We calculate the volumes per atom of 8 crystals of space group P4/mmm with LDA, using VASP, and collect the results in the table below. The formula alone fixes the mean atomic mass, so this column does not come from the calculations.

```
crystal,mean atomic mass (u),volume per atom (Å³)
LiAlH4,6.3,10.14
O,16.0,8.96
MgSi,26.2,16.36
MnPd,80.7,13.80
TaN,97.5,12.90
ZnPt,130.2,13.67
CdPt,153.7,16.09
HgPt,197.8,16.92
```

HgPt has the largest volume per atom in the table, 16.92 Å³, and O has the smallest, 8.96 Å³. In general, a larger volume per atom goes with a higher mean atomic mass in this table.

MgSi and ZnPt go against the tendency. The volume per atom of MgSi is larger (16.36 Å³, compared with 13.67 Å³), and still its mean atomic mass is lower: 26.2 u compared with 130.2 u. If you average the volume per atom over the 3 crystals that contain platinum, you get 15.56 Å³. For the remaining crystals you get 12.43 Å³. With volumes per atom of 16.36 Å³ and 16.09 Å³, MgSi and CdPt are close in volume per atom, yet their mean atomic masses (26.2 u against 153.7 u) are clearly apart.